FLEUR calculations with LDA supplied the band gaps of the 15 crystals of three elements tabulated below. All structures were first relaxed with rVV10. The mean atomic mass is not a calculated result. It follows from the chemical formula.

```
crystal           mean atomic mass (u)  band gap (eV)
TiMo3Se8 (P-6m2)                  80.6          0.000
RePBr (P-6m2)                     99.0          0.000
TiGeSe4 (P2/m)                    72.7          0.000
TiMoSe4 (P2/m)                    76.6          0.000
TaSn4S10 (P-3m1)                  65.1          0.000
Sb2As2S3 (R-3m)                   69.9          0.000
TiTeS (P-6m2)                     69.2          0.000
Ge4Se3S (R3m)                     69.9          0.390
Sn2SeS (Pmn2_1)                   87.1          0.641
CdSnO2 (P4mm)                     65.8          0.725
W3MoTe8 (P-6m2)                  139.0          0.754
Y2Ge2Te5 (P-3m1)                 106.8          0.848
BaSnO2 (P4mm)                     72.0          1.009
ZnSnO2 (P4mm)                     54.0          1.435
HgGe2Br6 (P-3m1)                  91.7          1.624
```

Averaged over the 3 crystals that contain oxygen, the band gap is 1.056 eV, against 0.355 eV for the rest. In this set, the mean atomic mass does not follow the band gap in any recognizable way.